Here we give calculated volume per atom and lattice parameter c for 13 crystals of space group Ccce. All values come from PBEsol runs in the unnamed plane-wave code.

```
crystal,volume per atom (Å³),c (Å)
Sr3Ir2O7,13.0,5.47
Al4Au,17.9,5.61
AuBi4,29.1,6.74
Al4Pd,17.2,5.47
AuPb4,28.2,6.78
ZnAl4,17.4,5.52
AuGe4,18.7,5.89
NiSn4,22.2,6.24
Al4Cu,16.5,5.52
PdSn4,23.6,6.41
AuSn4,24.9,6.52
PdSi4,15.0,5.58
CuSi4,14.3,5.42
```

The largest volume per atom in the table belongs to AuBi4 (29.1 Å³), the smallest to Sr3Ir2O7 (13.0 Å³). Crystals with a larger volume per atom tend to have a larger lattice parameter c as well. Despite a volume per atom of 17.2 Å³, larger than the 15.0 Å³ of PdSi4, Al4Pd has a lattice parameter c of 5.47 Å, which is smaller than the 5.58 Å of PdSi4.